This table gives ionisation energy, electron affinity and minimum direct gap for 9 films that contain magnesium. None of these values are measured. They come from HISS calculations carried out in the unnamed plane-wave code. We took the structures as relaxed with HSE06 and did not relax them again.

```
crystal            crystal structure    film  ionisation energy (eV)  electron affinity (eV)  minimum direct gap (eV)
SrMg2As2(10-11)                P-3m1  13.5 Å                    4.34                     2.0                     2.50
Sr2MgSb2(100)                 Cmc2_1   4.7 Å                    4.08                     3.0                     1.11
MgZn2P2(11-20)                 P-3m1   3.9 Å                    5.63                     3.2                     2.47
Mg2CdHgTe4(11-20)               P3m1   6.9 Å                    6.16                     3.3                     2.83
MgTiO3(11-20)                    R3c  10.1 Å                    8.71                     3.4                     5.35
MgHgTe2(110)                   I-42d  11.4 Å                    6.07                     3.7                     2.39
Mg2V2O7(110)                    C2/m   5.0 Å                    9.32                     4.0                     5.33
Mg2ZnCdSe4(100)                I-42m  14.8 Å                    6.97                     5.1                     1.86
MgNiO3(0001)                     R-3   9.0 Å                    9.81                     5.9                     3.98
```

The ionisation energy ranges from 4.08 eV for Sr2MgSb2(100) to 9.81 eV for MgNiO3(0001). Crystals with a larger electron affinity mostly have a higher ionisation energy as well, though this is a tendency and not a strict rule. Compare Sr2MgSb2(100) with SrMg2As2(10-11). Although Sr2MgSb2(100) has the larger electron affinity (3.0 eV versus 2.0 eV), its ionisation energy of 4.08 eV is lower than the 4.34 eV of SrMg2As2(10-11).